Table 1 lists the band gap and bulk modulus of 7 crystals of space group R-3m that contain chromium. I calculated all values with PBE in the unnamed plane-wave code.

```
crystal,band gap (eV),bulk modulus (GPa)
CrAl3Cd2S8,1.447,80
Cr3AlCd2S8,0.768,81
Zn2CrAl3S8,1.399,86
Zn2Cr3AlS8,0.416,87
Ta6Cr7,0.000,229
Cr7Mo6,0.000,255
Cr7W6,0.000,283
```

I observe a general tendency for the bulk modulus to be lower in crystals whose band gap is larger, with some exceptions. I find a departure from this tendency in Zn2CrAl3S8 and Cr3AlCd2S8. The band gap is 1.399 eV for Zn2CrAl3S8 and 0.768 eV for Cr3AlCd2S8, so it is larger for Zn2CrAl3S8, yet the bulk modulus of Zn2CrAl3S8, 86 GPa, is higher than the 81 GPa of Cr3AlCd2S8. The 4 crystals that contain sulfur have a mean band gap of 1.008 eV, compared with 0.000 eV for the remaining ones.

Measured band gaps are usually larger than those calculated with PBE.